**Computed values of volume per atom and density for crystals of space group P2/m**

Calculations with MACE-MPA-0 in MACE gave the volume per atom and density of 11 crystals of space group P2/m, which are collected in this table. The mean atomic mass was taken from the formula and was not calculated.

| crystal | mean atomic mass (u) | volume per atom (Å³) | density (g/cm³) |
|---|---|---|---|
| AgAuPt2 | 173.75 | 16.5 | 17.5 |
| Pb8Se5S3 | 134.29 | 29.1 | 7.7 |
| TiNb2Re | 104.97 | 16.8 | 10.4 |
| Co3PdTe4 | 99.20 | 19.0 | 8.7 |
| NbMo3 | 95.19 | 16.3 | 9.7 |
| Cr3CoAs4 | 64.33 | 15.7 | 6.8 |
| MnFe2Ni | 56.33 | 11.4 | 8.2 |
| HfTiMo2O8 | 45.52 | 12.1 | 6.3 |
| Al7Co2Ni5 | 42.87 | 11.9 | 6.0 |
| TiRu3O8 | 39.92 | 11.0 | 6.0 |
| HfTi3O8 | 37.51 | 11.2 | 5.6 |

The volume per atom ranged from 11.0 Å³ for TiRu3O8 to 29.1 Å³ for Pb8Se5S3. Crystals with a higher mean atomic mass mostly had a larger volume per atom as well.

The tendency did not hold for AgAuPt2 and Co3PdTe4. AgAuPt2 had a mean atomic mass of 173.75 u and a volume per atom of 16.5 Å³, while Co3PdTe4 had 99.20 u and 19.0 Å³, so the higher mean atomic mass came with the smaller volume per atom. Splitting the table into the 3 crystals that contain oxygen and the rest gave mean volumes per atom of 11.4 Å³ and 17.1 Å³.